Calculated change in volume per atom and distance to the site's neighbours for point defects in crystals that contain platinum

The table below lists change in volume per atom and distance to the site's neighbours for 18 point defects in crystals that contain platinum. All values were calculated with MACE-MPA-0 in MACE.

<table>
<tr><th>crystal</th><th>crystal structure</th><th>defect</th><th>change in volume (%)</th><th>mean distance to neighbours (Å)</th></tr>
<tr><td>AlCo3Pt2</td><td>P2/m</td><td>25% Zn</td><td>−1.919</td><td>2.6015</td></tr>
<tr><td>La3Pt3Bi4</td><td>I-43d</td><td>8.33% Hf</td><td>−1.314</td><td>3.2605</td></tr>
<tr><td>Al3CuPt</td><td>P3m1</td><td>Co-doped, cell of 30 atoms</td><td>−0.603</td><td>2.6094</td></tr>
<tr><td>HgPt3</td><td>Cu3Au type</td><td>Au-doped, cell of 32 atoms</td><td>−0.576</td><td>2.8492</td></tr>
<tr><td>Al3CoPtRu</td><td>P4mm</td><td>Cu-doped, cell of 24 atoms</td><td>−0.475</td><td>2.7520</td></tr>
<tr><td>Co2Pt3Ir</td><td>P-3m1</td><td>16.7% Pd</td><td>−0.198</td><td>2.7204</td></tr>
<tr><td>BaPtSb</td><td>P-6m2</td><td>Fe-doped, cell of 24 atoms</td><td>−0.103</td><td>2.6313</td></tr>
<tr><td>BaPtP</td><td>P2_13</td><td>Rb-doped, cell of 24 atoms</td><td>0.088</td><td>3.7144</td></tr>
<tr><td>ZnCdPt2</td><td>P4/mmm</td><td>Sn-doped, cell of 32 atoms</td><td>0.213</td><td>2.9244</td></tr>
<tr><td>CoNiPt2</td><td>Cmmm</td><td>12.5% Fe</td><td>0.248</td><td>2.6812</td></tr>
<tr><td>Zr2Pt2SiGe</td><td>R3m</td><td>Ag-doped, cell of 24 atoms</td><td>0.335</td><td>2.6882</td></tr>
<tr><td>Pt3Ru5</td><td>P-6m2</td><td>8.33% Au</td><td>0.367</td><td>2.8028</td></tr>
<tr><td>Al6NiPt3</td><td>P3m1</td><td>Au-doped, cell of 30 atoms</td><td>0.588</td><td>2.7706</td></tr>
<tr><td>Pt2Ir2Si3Ge</td><td>Pm</td><td>8.33% As</td><td>0.762</td><td>2.6501</td></tr>
<tr><td>Co5PdPt4</td><td>P4/mmm</td><td>25% Au</td><td>1.548</td><td>2.7393</td></tr>
<tr><td>Pt2WMo</td><td>Pmm2</td><td>25% Au</td><td>1.660</td><td>2.8058</td></tr>
<tr><td>Ni2PtIrSi4</td><td>Pm</td><td>12.5% As</td><td>1.898</td><td>2.5896</td></tr>
<tr><td>FeNi6Pt</td><td>P4/mmm</td><td>4.17% Au</td><td>2.138</td><td>2.6634</td></tr>
</table>

No clear link between the change in volume per atom and the distance to the site's neighbours appears in these results. The distance to the site's neighbours of Rb-doped BaPtP is the largest in the set (3.7144 Å). The distance to the site's neighbours of Ni2PtIrSi4 with 12.5% As is the smallest (2.5896 Å).